### Electron affinity, band gap and ionisation energy of single layers

Using VASP with HSE06, we obtained the electron affinity, band gap and ionisation energy of 10 single layers, listed in the table below. All crystals entered the calculations in structures previously relaxed with rev-vdW-DF2.

| crystal | electron affinity (eV) | band gap (eV) | ionisation energy (eV) |
|---|---|---|---|
| NiO2 | 6.83 | 2.995 | 9.820 |
| TiGeO3 | 3.47 | 2.879 | 6.350 |
| CoIrCl6 | 4.84 | 2.589 | 7.430 |
| MnH2O2 | 1.42 | 1.931 | 3.354 |
| WMoTe4 | 3.51 | 1.580 | 5.094 |
| B3P2N | 3.18 | 1.528 | 4.703 |
| Pb2TeSe | 3.29 | 1.341 | 4.633 |
| GePbPBr | 4.29 | 1.226 | 5.518 |
| Ge2TeSe | 3.50 | 0.905 | 4.405 |
| Sn2TeSe | 3.48 | 0.682 | 4.160 |

In most pairs of crystals, the one with the higher ionisation energy also has the larger band gap. GePbPBr and MnH2O2 go against this tendency. GePbPBr has the higher ionisation energy (5.518 eV against 3.354 eV), yet its band gap, 1.226 eV, is smaller than that of MnH2O2, 1.931 eV. The mean band gap is 2.602 eV for the 3 crystals that contain oxygen and 1.407 eV for the remaining ones.